The table below lists the volume per atom and density of 8 crystals of space group P3_121, which we calculate with r2SCAN in VASP 6.6.1. The column for mean atomic mass comes from the formula alone and not from the calculations.

| crystal | volume per atom (Å³) | density (g/cm³) | mean atomic mass (u) |
|---|---|---|---|
| W | 16.0 | 19.09 | 183.8 |
| Ag | 17.6 | 10.21 | 107.9 |
| Cu | 11.5 | 9.16 | 63.5 |
| In | 27.4 | 6.97 | 114.8 |
| Sn | 28.5 | 6.92 | 118.7 |
| Y | 33.3 | 4.43 | 88.9 |
| Ba | 60.8 | 3.75 | 137.3 |
| S | 27.1 | 1.96 | 32.1 |

Where the volume per atom is larger, the density is mostly lower. Compared with S, Sn has a larger volume per atom, 28.5 Å³ against 27.1 Å³, but a density that is higher, 6.92 g/cm³ against 1.96 g/cm³.

Although the atoms of Sn take up more room than those of S, Sn has the higher density. The mean atomic mass explains this: 118.7 u for Sn against 32.1 u for S. The density is highest for W, at 19.09 g/cm³, and lowest for S, at 1.96 g/cm³.